The following table holds 11 films that contain germanium. For each of them the surface energy and work function were calculated with PBEsol, and the program used was PySCF 2.15.1.

```
crystal        crystal structure    film  surface energy (J/m²)  work function (eV)
Cs2GeI6(111)               Fm-3m  19.6 Å                    0.1                 5.5
IrRuSiGe(110)               P4mm  10.3 Å                    1.4                 5.1
Pt2SiGe(100)              Pmn2_1   7.2 Å                    1.6                 4.8
WMoGe2(10-10)              P-3m1   5.4 Å                    1.5                 4.8
TaWSi3Ge(010)               Amm2   4.6 Å                    2.2                 4.7
Re2SiGe(100)                P2_1   9.6 Å                    2.1                 4.7
PdPtSiGe(100)             Pmn2_1   5.4 Å                    1.6                 4.7
W2Si3Ge(010)                Amm2   9.1 Å                    2.4                 4.6
Ru2SiGe(001)                P2_1   9.5 Å                    2.4                 4.6
WSiGe(110)                  I4mm  11.5 Å                    2.2                 4.5
HfTiGe2(010)                Amm2   3.8 Å                    1.8                 4.3
```

If we compare two crystals, the one with the larger work function will in most cases have the lower surface energy. TaWSi3Ge(010) and HfTiGe2(010) go against this. Although TaWSi3Ge(010) has the larger work function of the two (4.7 eV and 4.3 eV), its surface energy of 2.2 J/m² is higher than the 1.8 J/m² of HfTiGe2(010).